Listed are 11 crystals of three elements together with their formation energies. The values were calculated in SIESTA with PBE. The mean atomic mass in the table is not a result of the calculations but follows directly from the chemical formula.

| crystal | structure | formation energy (eV/atom) | mean atomic mass (u) |
|---|---|---|---|
| Cu5Au4Sn3 | P3m1 | 0.051 | 122 |
| Ga4SbAs3 | P-43m | −0.292 | 78 |
| Cu2AgIr | I-4m2 | 0.330 | 107 |
| ScNbSi4 | Amm2 | −0.510 | 42 |
| ZnGeO3 | R3c | −1.463 | 37 |
| Zr3Hf2S10 | I4/mmm | −1.429 | 63 |
| Zn3CuO4 | Pm | −1.196 | 40 |
| Mg3P2O8 | R-3m | −2.354 | 20 |
| NaNbO2 | P-6m2 | −1.776 | 37 |
| InNiAu2 | Pmmm | −0.004 | 142 |
| LaY3N4 | Pm-3m | −1.762 | 58 |

The formation energy ranges from −2.354 eV/atom for Mg3P2O8 to 0.330 eV/atom for Cu2AgIr. In general, a higher mean atomic mass goes together with a higher formation energy in this set, although the relation is not strict. One departure from this pattern concerns Zr3Hf2S10 and ScNbSi4. The mean atomic mass of Zr3Hf2S10 is higher (63 u against 42 u), while its formation energy is lower (−1.429 eV/atom against −0.510 eV/atom).